The table lists the mean nearest-neighbour distance, band gap and density of 17 crystals that contain lithium, as calculated with r2SCAN in the unnamed code. Unlike the other columns, the mean atomic mass follows directly from the formula.

| crystal | structure | mean nearest-neighbour distance (Å) | band gap (eV) | density (g/cm³) | mean atomic mass (u) |
|---|---|---|---|---|---|
| LiYbRhSb | F-43m | 2.86 | 0.000 | 9.31 | 101 |
| LiLuRhSb | F-43m | 2.83 | 0.774 | 9.69 | 102 |
| LiNbSe3 | R3c | 2.47 | 0.878 | 4.97 | 67 |
| Li3Sb | I4/mmm | 2.83 | 1.091 | 3.38 | 36 |
| Li9Sb2As | Immm | 2.69 | 1.168 | 3.19 | 32 |
| Li3As | Fm-3m | 2.64 | 1.629 | 2.79 | 24 |
| Li3AlGa2O6 | Cm | 1.79 | 1.768 | 3.74 | 24 |
| LiAlO2 | R3m | 1.76 | 2.796 | 2.73 | 16 |
| NaLiCO3 | P6_3/mmc | 1.66 | 3.766 | 2.11 | 15 |
| Na3LiC2O6 | P-6m2 | 1.67 | 3.861 | 2.28 | 16 |
| NaLi3C2O6 | P-3m1 | 1.63 | 4.035 | 2.13 | 14 |
| Li2TaNbO6 | R3 | 1.92 | 4.062 | 6.05 | 38 |
| Li2PbF6 | P321 | 2.00 | 4.138 | 5.23 | 37 |
| LiIO3 | P6_3 | 1.86 | 4.263 | 4.52 | 36 |
| Li2CO3 | P6_3/mmc | 1.61 | 4.738 | 2.17 | 12 |
| LiAlO2 | P4_12_12 | 1.80 | 5.498 | 2.63 | 16 |
| Li2O | antifluorite | 1.98 | 5.767 | 2.08 | 10 |

The mean nearest-neighbour distance ranges from 1.61 Å for Li2CO3 to 2.86 Å for LiYbRhSb. A tendency is seen for the mean atomic mass to rise with the mean nearest-neighbour distance: a larger mean nearest-neighbour distance mostly goes with a higher mean atomic mass. Against the trend, a larger mean nearest-neighbour distance is found for Li2O than for LiAlO2 (R3m) (1.98 Å and 1.76 Å), whereas the mean atomic mass of Li2O is lower: 10 u, compared with 16 u. The mean nearest-neighbour distance is nearly the same for LiYbRhSb (2.86 Å) and Li3Sb (2.83 Å), but the mean atomic mass differs clearly: 101 u against 36 u.